**Lattice parameter a and density for a set of crystals of space group P6_3mc that contain carbon**

Below are the lattice parameter a and density for 8 crystals of space group P6_3mc that contain carbon, calculated with LDA as implemented in the unnamed code. The mean atomic mass in the table is not a calculated result but follows directly from the formula.

```
crystal  mean atomic mass (u)  a (Å)  density (g/cm³)
TaVC2                      64  3.510              9.1
HfSiC2                     58  3.315              7.5
MoC                        54  3.509              7.8
NbSiC2                     36  3.163              5.1
ZrSiC2                     36  3.331              4.6
Si2GeC                     35  3.405              4.0
TiSiC2                     25  3.200              3.7
SiC                        20  3.060              3.3
```

Crystals with a higher density tend to have a larger lattice parameter a as well, though the trend is not strict. This does not hold for HfSiC2 and Si2GeC: the density of HfSiC2 is higher (7.5 g/cm³ compared with 4.0 g/cm³), but its lattice parameter a is smaller, 3.315 Å against 3.405 Å. The lattice parameter a is not monotonic through TiSiC2 3.200 Å, ZrSiC2 3.331 Å, HfSiC2 3.315 Å, even though the crystals differ only by one element moving down its group.